**On the minimum direct gap, effective hole mass and effective electron mass of crystals of space group R-3m**

Listed below are the minimum direct gap, effective hole mass and effective electron mass of 13 crystals of space group R-3m, each of them calculated at the PBEsol level with VASP.

| crystal | minimum direct gap (eV) | hole mass (mₑ) | electron mass (mₑ) |
|---|---|---|---|
| K4CdP2 | 0.96 | 2.226 | 0.26 |
| CsMgCl3 | 5.13 | 1.608 | 0.40 |
| Sc3AlCd2O8 | 2.50 | 0.866 | 0.33 |
| SrCa3O4 | 3.61 | 0.811 | 0.54 |
| ScAl2GaN4 | 2.14 | 0.690 | 0.46 |
| Li4ZnP2 | 1.78 | 0.622 | 0.56 |
| Sr2SO | 2.68 | 0.603 | 0.44 |
| Cs2Cd2Br3Cl3 | 0.96 | 0.541 | 0.18 |
| Mg6AsP3 | 0.62 | 0.495 | 0.29 |
| RbLuS2 | 2.91 | 0.476 | 0.48 |
| KLuTe2 | 2.13 | 0.283 | 0.42 |
| Cs2Pb2O3 | 1.20 | 0.282 | 0.31 |
| Pb2TeS | 0.42 | 0.113 | 0.12 |

In most cases, a crystal whose minimum direct gap is larger than that of another also has the larger effective electron mass of the two, though some pairs depart from this pattern. The comparison between CsMgCl3 and Li4ZnP2 does not fit this picture. The minimum direct gap of CsMgCl3 is 5.13 eV, larger than the 1.78 eV of Li4ZnP2, but the effective electron mass of CsMgCl3 is smaller, at 0.40 mₑ compared with 0.56 mₑ. The largest minimum direct gap in the table is found for CsMgCl3, namely 5.13 eV, and the smallest for Pb2TeS, namely 0.42 eV. These results say nothing about whether each crystal can be made in practice, and some of the structures considered are purely hypothetical.